# Calculated density and density of states near the Fermi level for crystals of space group Pm-3m

The table below gives the density and density of states near the Fermi level for 12 crystals of space group Pm-3m. All numbers come from PBE calculations run in SIESTA.

| crystal | density (g/cm³) | DOS within 0.2 eV of the Fermi level (states/eV per atom) |
|---|---|---|
| Cu3HgC | 10.429 | 0.283 |
| ZrHf3N4 | 11.904 | 0.322 |
| S | 3.060 | 0.468 |
| Sc3AlN | 3.370 | 0.477 |
| In | 6.407 | 0.576 |
| Mn3GaN | 7.602 | 0.784 |
| Cu3IrN | 11.282 | 0.801 |
| CdNi3C | 8.611 | 0.865 |
| Mn3GaC | 7.346 | 0.880 |
| LaPd3B | 9.024 | 0.883 |
| MgNi3C | 6.293 | 0.904 |
| YSc3N | 3.942 | 1.705 |

Among these crystals, the density of states near the Fermi level is highest for YSc3N, with 1.705 states/eV per atom. It is lowest for Cu3HgC, with 0.283 states/eV per atom. Knowing the density of states near the Fermi level of a crystal in this table does not help much to guess its density.